For 14 crystals of three elements, the table gives the density of states near the Fermi level and Fermi velocity obtained from LDA (VWN) calculations in FLEUR. Before these calculations, all structures were relaxed with PBEsol. Unlike the other columns, the mean atomic mass comes from the formula rather than from the calculations.

| crystal | DOS within 0.2 eV of the Fermi level (states/eV per atom) | mean atomic mass (u) | mean Fermi velocity (×10⁵ m/s) |
|---|---|---|---|
| Mn2CoIr (C2/m) | 1.538 | 90.26 | 2.776 |
| Ti2NbPt (Heusler) | 0.958 | 95.93 | 2.848 |
| YbInAu2 (Heusler) | 1.156 | 170.45 | 3.406 |
| NiIrSi (half-Heusler) | 0.815 | 93.00 | 3.609 |
| TiTaNb2 (P4mm) | 1.634 | 103.66 | 3.834 |
| LiTiS2 (P-3m1) | 0.489 | 29.73 | 3.891 |
| TiTaW2 (P4mm) | 1.097 | 149.12 | 4.454 |
| RhIr2Mo (P3m1) | 0.902 | 145.82 | 4.491 |
| Cd2TeSe (R-3m) | 0.338 | 107.85 | 4.826 |
| WSiGe (I4mm) | 0.168 | 94.85 | 4.857 |
| TiMoC2 (P-6m2) | 0.400 | 41.96 | 5.703 |
| NiCuSn (P3m1) | 0.558 | 80.32 | 5.746 |
| Ni2CuSn (Heusler) | 0.528 | 74.91 | 6.368 |
| Cu2AgAu (Pmm2) | 0.283 | 107.98 | 9.426 |

Among these crystals, Cu2AgAu has the highest Fermi velocity, at 9.426 ×10⁵ m/s, while Mn2CoIr has the lowest, at 2.776 ×10⁵ m/s. Crystals with a higher density of states near the Fermi level mostly have a lower Fermi velocity. An exception is TiTaNb2 against Ti2NbPt: TiTaNb2 has the higher density of states near the Fermi level of the two (1.634 states/eV per atom against 0.958 states/eV per atom), yet its Fermi velocity of 3.834 ×10⁵ m/s is higher than that of Ti2NbPt (2.848 ×10⁵ m/s). The 3 crystals that contain copper have a mean Fermi velocity of 7.180 ×10⁵ m/s, the others one of 4.063 ×10⁵ m/s.